### Results for crystals of two elements: elastic constant C33 and bulk modulus

Each row is one of 15 crystals of two elements. The columns hold the elastic constant C33 and bulk modulus. We calculated them in VASP 6.6.1 with PBEsol.

```
crystal  structure  C33 (GPa)  bulk modulus (GPa)
KO2         I4/mmm         95               29.32
CdTe           R3m         70               41.49
CdTe        P6_422         74               47.37
Si2Ge        P-3m1        179               85.41
PdTe     NiAs type        174              116.51
Ti2Ag       I4/mmm        155              124.76
Co2Sb       P4/nmm        272              137.49
WSn2        P6_222        273              146.79
Al2Mo       P6/mmm        382              162.49
Sc2O3        P-3m1        217              182.00
Ni2Pd        P-3m1        368              212.13
Cu2Ir       I4/mmm        231              222.59
WSi        WC type        425              232.50
Pt3Ru5       P-6m2        521              318.79
NiRu5        P-6m2        605              320.89
```

In most cases a higher elastic constant C33 goes with a higher bulk modulus. Take Al2Mo and Cu2Ir. The elastic constant C33 of Al2Mo is higher, 382 GPa against 231 GPa. But its bulk modulus is lower, 162.49 GPa against 222.59 GPa. The mean bulk modulus is 68.46 GPa for the 3 crystals that contain tellurium. It is 181.26 GPa for all the others. The bulk modulus spans a range from 29.32 GPa for KO2 to 320.89 GPa for NiRu5.